Calculations with PET-OMAD-S, run in UPET, supplied the density and volume per atom of the 8 crystals that contain sodium collected in the table below. The mean atomic mass does not come from the calculations at all but simply from the composition in the formula. Whether all of these crystals can be produced is a question such calculations leave open. Some of them are, for now, purely hypothetical.

| crystal | structure | mean atomic mass (u) | density (g/cm³) | volume per atom (Å³) |
|---|---|---|---|---|
| Na4HgRh2Si | R3m | 65.8 | 6.145 | 17.78 |
| NaLi3 | Fm-3m | 11.0 | 0.748 | 24.30 |
| BaNaTiBiO6 | F-43m | 51.3 | 6.436 | 13.24 |
| NaLiTe2 | P6_3/mmc | 71.3 | 4.340 | 27.27 |
| NaBiS2 | I4_1/amd | 74.0 | 5.356 | 22.95 |
| NaAg3Cl4 | Pm-3m | 61.1 | 4.949 | 20.48 |
| Na2AgSn | P6_3/mmc | 68.1 | 4.435 | 25.51 |
| NaLiAl2Se4 | P4/mmm | 50.0 | 4.381 | 18.94 |

The volume per atom spans a range from 13.24 Å³ for BaNaTiBiO6 up to 27.27 Å³ for NaLiTe2. The volume per atom and the density tend to pull in opposite directions: where the volume per atom is larger, the density is usually lower. Not every crystal follows suit. Although NaBiS2 exceeds NaLiAl2Se4 in volume per atom, with 22.95 Å³ against 18.94 Å³, its density of 5.356 g/cm³ is higher than that of NaLiAl2Se4, which is 4.381 g/cm³. Although NaBiS2 has the larger volume per atom, it is still denser than NaLiAl2Se4. The reason is simply that its atoms are heavier, with an average mass of 74.0 u compared with 50.0 u.